Crystals of 5 elements compared by longitudinal speed of sound, bulk modulus and transverse speed of sound

The table lists the longitudinal speed of sound, bulk modulus and transverse speed of sound of 11 crystals of 5 elements, calculated with MACE-MPA-0 in MACE. The mean atomic mass needs no calculation beyond the formula itself.

```
crystal         structure  longitudinal speed of sound (km/s)  mean atomic mass (u)  bulk modulus (GPa)  transverse speed of sound (km/s)
ZrHfSiSnO8           Pmm2                                 6.7                    45                 195                             3.060
TaNb4VC2N4             Cm                                 7.6                    57                 337                             3.741
MgZn5Al3GaO12          Cm                                 7.0                    32                 159                             3.317
Cd2GeSnAsP3            Pm                                 3.9                    73                  54                             1.757
TiSi2GeN4O2            P1                                 6.7                    26                  80                             3.947
Tl2SnBiAsS6            P3                                 2.6                    91                  24                             1.370
ZnAu2SiSe2S2           C2                                 3.1                    89                  45                             1.417
Na2Li2TaNb3O12         R3                                 5.6                    36                  93                             3.100
Li4Ge3SnN4O4           P1                                 5.9                    30                  76                             3.494
ZrHfTiNbO8           Pmmm                                 7.2                    45                 205                             3.743
BaSrHfTiO6           Pmmm                                 6.7                    55                 165                             3.829
```

Of all the entries, TaNb4VC2N4 has the highest longitudinal speed of sound, at 7.6 km/s. The lowest is that of Tl2SnBiAsS6, at 2.6 km/s. On the whole, the longitudinal speed of sound is higher where the bulk modulus is higher.

ZrHfSiSnO8 and MgZn5Al3GaO12 go against this: ZrHfSiSnO8 has the higher bulk modulus (195 GPa against 159 GPa), yet its longitudinal speed of sound is lower (6.7 km/s against 7.0 km/s). Crystals that contain oxygen (7 of them) have an average longitudinal speed of sound of 6.5 km/s, and the others one of 4.3 km/s.